For 8 cadmium-doped crystals, change in volume per atom and distance to the site's neighbours were calculated with VASP 6.6.1 at the PBE level, and the results are collected below.

| crystal | crystal structure | defect | change in volume (%) | mean distance to neighbours (Å) |
|---|---|---|---|---|
| AlGaInN3 | P3m1 | Cd-doped, cell of 24 atoms | 3.475 | 2.23 |
| NaCuSe | Cmme | Cd-doped, +0.8% biaxial strain in the (110) plane, cell of 24 atoms | 3.141 | 2.99 |
| MgZnO2 | P3m1 | Cd-doped, cell of 32 atoms | 2.182 | 2.19 |
| Al10WMo | P312 | Cd-doped, cell of 36 atoms | 1.337 | 2.86 |
| Hf5Al2C3 | R-3m | Cd-doped, cell of 30 atoms | 0.944 | 3.18 |
| AlGa3Sb4 | P-43m | Cd-doped, cell of 32 atoms | 0.865 | 2.79 |
| MgTe | wurtzite | Cd-doped, cell of 36 atoms | 0.297 | 2.87 |
| InAlSb2 | R3m | Cd-doped, cell of 28 atoms | −0.415 | 2.80 |

Here, distance to the site's neighbours seems unrelated to change in volume per atom. At 3.475 %, the change in volume per atom of Cd-doped AlGaInN3 is the largest in the set, while Cd-doped InAlSb2 comes lowest with −0.415 %.